Listed below are 16 films that contain carbon and their density of states near the Fermi level and work function, each computed in the unnamed code with r2SCAN.

\begin{tabular}{lrrrr}
\hline
crystal & crystal structure & film & DOS within 0.2 eV of the Fermi level (states/eV per atom) & work function (eV) \\
\hline
PaC2(001) & I4/mmm & 6.1 Å & 1.30 & 4.00 \\
Nb4CN(010) & P2\_1/m & 7.8 Å & 0.72 & 3.41 \\
Mo2C(10-10) & P-31m & 18.0 Å & 0.70 & 4.40 \\
V2AlC(10-10) & P6\_3/mmc & 12.5 Å & 0.67 & 3.89 \\
TiMo3C2N2(11-20) & P-3m1 & 5.7 Å & 0.55 & 3.87 \\
TiCrC2(11-20) & R-3m & 7.3 Å & 0.55 & 4.37 \\
Re2C(10-10) & P6\_3/mmc & 7.4 Å & 0.54 & 5.06 \\
LuNi2B2C(100) & I4/mmm & 5.2 Å & 0.54 & 4.25 \\
ZrTaC2(010) & C2/m & 6.4 Å & 0.51 & 3.62 \\
Zr3W2MoC6(11-20) & – & 9 Å, Mo at the surface & 0.50 & 3.67 \\
W2C(010) & Pbcn & 9.1 Å & 0.49 & 4.41 \\
Ta2CS(11-20) & R-3m & 14.6 Å & 0.38 & 3.96 \\
LaC2(110) & I4/mmm & 8.4 Å & 0.33 & 2.25 \\
GeSn3C2(11-20) & P3m1 & 5.7 Å & 0.30 & 4.36 \\
Ti2CN(110) & P4/mmm & 6.4 Å & 0.29 & 3.43 \\
ZrHfC2(110) & P4/mmm & 7.0 Å & 0.15 & 3.73 \\
\hline
\end{tabular}

For the crystals listed here, the density of states near the Fermi level and the work function appear to be unrelated.